Films with (110) faces that contain copper: mean nearest-neighbour distance and surface energy

The following table holds calculated values. It gives the mean nearest-neighbour distance and surface energy for 10 films with (110) faces that contain copper. The calculations used PET-OMAD-S in UPET.

```
crystal        crystal structure    film  mean nearest-neighbour distance (Å)  surface energy (J/m²)
AlCuTe2(110)               I-42d   6.5 Å                               2.5536                  0.324
Al3Cu2Ag(110)               P2/m   7.1 Å                               2.4346                  0.982
AlInCu(110)         half-Heusler   8.6 Å                               2.5657                  1.034
AlCu(110)                 P4/mmm  11.8 Å                               2.5644                  1.264
CuAg(110)                 P4/nmm   7.9 Å                               2.5108                  1.345
Cu2AgPt(110)                Pmm2   8.8 Å                               2.5728                  1.363
CuAu(110)                 P4/mmm   8.2 Å                               2.6385                  1.421
Al2CuIr(110)              P4/mmm   4.2 Å                               2.5516                  1.597
Ti2CuAu(110)                P4mm   9.0 Å                               2.5882                  1.769
TiNbCu4(110)                Amm2   7.7 Å                               2.4989                  2.059
```

- Among these crystals, the surface energy is highest for TiNbCu4(110) (2.059 J/m²). It is lowest for AlCuTe2(110) (0.324 J/m²).
- Knowing the mean nearest-neighbour distance of a crystal here says little about its surface energy.
- In mean nearest-neighbour distance, AlCuTe2(110) and Al2CuIr(110) hardly differ (2.5536 Å and 2.5516 Å). In surface energy they differ clearly (0.324 J/m² and 1.597 J/m²).